# Computed surface energy and band gap for a set of films that contain mercury

This table contains 14 films that contain mercury. Their surface energy and band gap were not taken from experiment but calculated with PBEsol in VASP 6.6.1.

```
crystal           crystal structure    film  surface energy (J/m²)  band gap (eV)
In2Hg(100)                   I4/mmm   3.4 Å                  0.535            0.0
Hg2TeSe(11-20)                 P3m1   8.9 Å                  0.124            0.8
ZnHg4Te5(11-20)                 R3m   6.8 Å                  0.204            0.9
HgPt3(111)               Cu3Au type   9.2 Å                  1.260            0.0
Mg2HgTe2Se(100)                Imm2   6.7 Å                  0.322            1.6
HgPbTeS(11-20)                  R3m   4.8 Å                  0.230            1.7
MgZnHgS3(11-20)                P3m1   7.9 Å                  0.394            1.9
MgZn3HgS5(11-20)                R3m   3.9 Å                  0.344            2.4
HgTe(10-10)                wurtzite  15.9 Å                  0.149            0.2
Cd4HgTe5(100)                   I-4  15.4 Å                  0.483            0.8
Mg4HgTe5(100)                   I-4  15.3 Å                  0.564            0.8
K4HgP2(11-20)                  R-3m  11.2 Å                  0.298            0.7
ZnHgSeS(11-20)                 P3m1   4.1 Å                  0.226            2.1
MgHgO2(11-20)                  P3m1   5.1 Å                  0.706            1.6
```

At the upper end of the range of surface energy lies HgPt3(111) with 1.260 J/m². At the lower end lies Hg2TeSe(11-20) with 0.124 J/m². In this table, the surface energy does not follow the band gap in any clear way.